### Films that contain arsenic: ionisation energy, electron affinity and band gap

Values of ionisation energy, electron affinity and band gap for 9 films that contain arsenic are given below. They were computed with SIESTA using PBEsol. Crystal structures were relaxed with PBE before these calculations.

```json
[
  {"crystal": "GaInAsP(11-20)", "crystal structure": "R3m", "film": "4.1 Å", "ionisation energy (eV)": 5.285, "electron affinity (eV)": 3.49, "band gap (eV)": 1.796},
  {"crystal": "AlGa2As3(11-20)", "crystal structure": "P3m1", "film": "4.1 Å", "ionisation energy (eV)": 5.359, "electron affinity (eV)": 3.59, "band gap (eV)": 1.772},
  {"crystal": "GaAs(110)", "crystal structure": "zinc blende", "film": "4.1 Å", "ionisation energy (eV)": 5.198, "electron affinity (eV)": 3.59, "band gap (eV)": 1.610},
  {"crystal": "Ga2In3AsP4(11-20)", "crystal structure": "R3m", "film": "8.2 Å", "ionisation energy (eV)": 5.115, "electron affinity (eV)": 3.81, "band gap (eV)": 1.310},
  {"crystal": "Ga5SbAs4(11-20)", "crystal structure": "R3m", "film": "8.3 Å", "ionisation energy (eV)": 4.818, "electron affinity (eV)": 3.82, "band gap (eV)": 0.997},
  {"crystal": "In5AsP4(100)", "crystal structure": "Imm2", "film": "8.5 Å", "ionisation energy (eV)": 5.080, "electron affinity (eV)": 3.84, "band gap (eV)": 1.239},
  {"crystal": "Ga5Sb3As2(11-20)", "crystal structure": "R3m", "film": "8.5 Å", "ionisation energy (eV)": 4.657, "electron affinity (eV)": 3.86, "band gap (eV)": 0.796},
  {"crystal": "Al3B2As3P2(11-20)", "crystal structure": "R3m", "film": "7.5 Å", "ionisation energy (eV)": 5.210, "electron affinity (eV)": 4.40, "band gap (eV)": 0.812},
  {"crystal": "Al5As4P(11-20)", "crystal structure": "R3m", "film": "6.0 Å", "ionisation energy (eV)": 5.271, "electron affinity (eV)": 5.01, "band gap (eV)": 0.257}
]
```

Electron affinity and band gap tend to move in opposite directions across the table. One exception: electron affinity is 3.84 eV for In5AsP4(100) and 3.82 eV for Ga5SbAs4(11-20), while band gap is 1.239 eV for In5AsP4(100) and 0.997 eV for Ga5SbAs4(11-20), so the band gap of In5AsP4(100) is larger despite its larger electron affinity.